## Crystals that contain barium: density and volume per atom

The density and volume per atom in this table were calculated for 8 crystals that contain barium with PBE. The calculations were run in the unnamed plane-wave code.

```
crystal              density (g/cm³)  volume per atom (Å³)
RbBa (WC type)                  2.43                 76.07
Ba2Y (antifluorite)             3.29                 61.17
BaH (P6_3/mmc)                  4.06                 28.31
Ba3Ge (Cu3Au type)              5.02                 40.06
Ba2SrRe (P-6m2)                 5.43                 41.93
Ba3Re (Cu3Au type)              7.12                 34.90
BaHf3H2 (I4/mmm)               10.40                 17.95
BaTa2 (fluorite)               11.07                 24.95
```

Among these crystals, RbBa has the largest volume per atom, at 76.07 Å³, and BaHf3H2 the smallest, at 17.95 Å³. In general, the density tends to be lower where the volume per atom is larger, though not in every case. Not every pair follows the pattern. For Ba2SrRe and BaH, the volumes per atom are 41.93 Å³ and 28.31 Å³, so Ba2SrRe has the larger volume per atom, yet the densities are 5.43 g/cm³ and 4.06 g/cm³, and the density of Ba2SrRe is the higher one. The atoms of Ba2SrRe are heavier on average than those of BaH (137.12 u against 69.17 u). Because density is mean atomic mass over volume per atom, this explains why Ba2SrRe is denser despite its larger volume per atom. It is common for PBE to overestimate volumes slightly, which leads to densities that are slightly too low.